The table holds calculated minimum direct gap, layer spacing and electron affinity for 9 sheets that contain germanium. The method was rev-vdW-DF2, and the program was Quantum ESPRESSO 7.5.

```
crystal	form	minimum direct gap (eV)	layer spacing (Å)	electron affinity (eV)
TlGeF3	2 layers	3.577	7.003	2.61
GeI2	4 layers	2.062	6.907	4.01
GeC	turned 180°, C over Ge	2.012	3.538	3.27
GeP	2 layers	1.054	6.331	4.40
Sc2Ge2Se5	2 layers	0.885	15.945	5.10
GeSnSe2	4 layers	0.881	5.719	4.21
GeBi2Te4	parallel, Te over a deeper Te	0.636	13.897	4.40
GeSn2Se6	2 layers	0.538	6.130	5.76
GeSb2Te4	2 layers	0.434	13.994	4.37
```

TlGeF3 has the largest minimum direct gap in the table, 3.577 eV. The smallest minimum direct gap belongs to GeSb2Te4, with 0.434 eV. Sort the crystals by minimum direct gap. The electron affinity then mostly falls. So a larger minimum direct gap tends to mean a smaller electron affinity. Compare Sc2Ge2Se5 and GeSb2Te4. The minimum direct gap is larger for Sc2Ge2Se5, 0.885 eV against 0.434 eV. Still, the electron affinity of Sc2Ge2Se5 is larger, 5.10 eV against 4.37 eV.